## Hafnium vacancies in crystals that contain sulfur: calculated gap between filled and empty levels and defect formation energy

Calculations with PBE+D3(BJ) in VASP 6.6.1 yielded the gap between filled and empty levels and defect formation energy of 10 hafnium vacancies in crystals that contain sulfur, which are listed below.

| crystal | crystal structure | defect | gap between filled and empty levels (eV) | defect formation energy (eV) |
|---|---|---|---|---|
| HfS2 | CdI2 type | Hf vacancy, +1.5% biaxial strain in the (0001) plane, cell of 26 atoms | 1.17 | 7.22 |
| HfSeS | P3m1 | Hf vacancy, +1.5% biaxial strain in the (0001) plane, cell of 26 atoms | 1.16 | 7.13 |
| ZrHf2S6 | C2/m | Hf vacancy, cell of 26 atoms | 0.99 | 7.19 |
| Hf3SnS8 | P-3m1 | Hf vacancy (site 1 of 2), cell of 35 atoms | 0.77 | 7.30 |
| ZrHf3SeS7 | Cm | Hf vacancy (site 3 of 3), cell of 23 atoms | 0.64 | 6.99 |
| HfPtS4 | C2/m | Hf vacancy, cell of 35 atoms | 0.54 | 6.85 |
| ZrHfSeS3 | P3m1 | Hf vacancy (next to 6 S), cell of 35 atoms | 0.36 | 7.30 |
| ZrHf2Se3S3 | P3m1 | Hf vacancy (site 2 of 2), cell of 35 atoms | 0.35 | 6.47 |
| Hf2Se3S | P-3m1 | Hf vacancy (next to 3 S and 3 Se), cell of 35 atoms | 0.13 | 6.62 |
| Hf5Se3S7 | P3m1 | Hf vacancy (site 2 of 5), cell of 44 atoms | 0.08 | 7.28 |

Within this set, the defect formation energy does not vary in any consistent way with the gap between filled and empty levels. Of all entries, the Hf vacancy in HfS2 shows the largest gap between filled and empty levels, 1.17 eV, and the Hf vacancy in Hf5Se3S7 the smallest, 0.08 eV.